This table contains 11 crystals of space group I-42m and their volume per atom, bulk modulus and shear modulus, each calculated with PBEsol in VASP 6.6.1.

\begin{tabular}{lrrr}
\hline
crystal & volume per atom (Å³) & bulk modulus (GPa) & shear modulus (GPa) \\
\hline
K3TaO8 & 14.99 & 35 & 16 \\
Rb2KVO8 & 15.18 & 34 & 14 \\
GaCu2BS4 & 15.93 & 105 & 47 \\
SrLi2GeS4 & 20.41 & 45 & 25 \\
HfCu2HgS4 & 20.59 & 79 & 16 \\
Zn4TeSe2S & 22.82 & 64 & 29 \\
Ga4Sb2AsP & 24.82 & 61 & 37 \\
GaInTl2Se4 & 26.27 & 31 & 15 \\
Mg4TeSe2S & 26.77 & 47 & 15 \\
Rb2GaInSe4 & 28.61 & 23 & 13 \\
Mg2AlCuTe4 & 30.01 & 45 & 16 \\
\hline
\end{tabular}

Crystals with a higher shear modulus tend to have a higher bulk modulus. The tendency does not hold for K3TaO8 and Mg4TeSe2S. The shear modulus of K3TaO8 is higher, 16 GPa against 15 GPa, but its bulk modulus, 35 GPa, is lower than that of Mg4TeSe2S, 47 GPa. One more deviation occurs between SrLi2GeS4 and HfCu2HgS4. Despite the higher shear modulus of SrLi2GeS4 (25 GPa, compared with 16 GPa for HfCu2HgS4), its bulk modulus is lower: 45 GPa against 79 GPa. The bulk modulus ranges from 23 GPa for Rb2GaInSe4 to 105 GPa for GaCu2BS4.